The table below lists transverse speed of sound, Young's modulus and Poisson's ratio for 10 crystals that contain titanium, calculated with MACE-MPA-0 in MACE.

| crystal | transverse speed of sound (km/s) | Young's modulus (GPa) | Poisson's ratio |
|---|---|---|---|
| TiSi2GeN4O2 (P1) | 3.947 | 125.8 | 0.2392 |
| SrTiSnPbO6 (P4_2/mmc) | 3.510 | 219.9 | 0.2647 |
| Ti2Al3C4 (P6_3/mmc) | 5.787 | 319.8 | 0.2563 |
| TiTaWC3 (Imm2) | 4.060 | 488.1 | 0.2596 |
| MgTiO3 (C2/c) | 3.623 | 106.7 | 0.3152 |
| ZrHf2TiO2 (C2/m) | 2.682 | 186.3 | 0.3216 |
| Ti3CoSi4 (Pm) | 3.897 | 184.3 | 0.2888 |
| LaTiAlPbO6 (P4_2/mmc) | 3.736 | 256.3 | 0.2672 |
| Ti3C2N (P-3m1) | 6.308 | 485.1 | 0.2127 |
| TiTa5N3 (Cm) | 2.788 | 285.9 | 0.3372 |

On the whole, the Poisson's ratio falls as the transverse speed of sound rises: where the transverse speed of sound is higher, the Poisson's ratio is mostly lower. Compare Ti3CoSi4 and SrTiSnPbO6: transverse speed of sound 3.897 km/s and 3.510 km/s, Poisson's ratio 0.2888 and 0.2647. Here the crystal with the higher transverse speed of sound has the higher Poisson's ratio, against the trend. The highest transverse speed of sound in the table belongs to Ti3C2N (6.308 km/s), the lowest to ZrHf2TiO2 (2.682 km/s).

The calculations do not establish that each of these crystals can be made. Some of them are, for now, only on paper.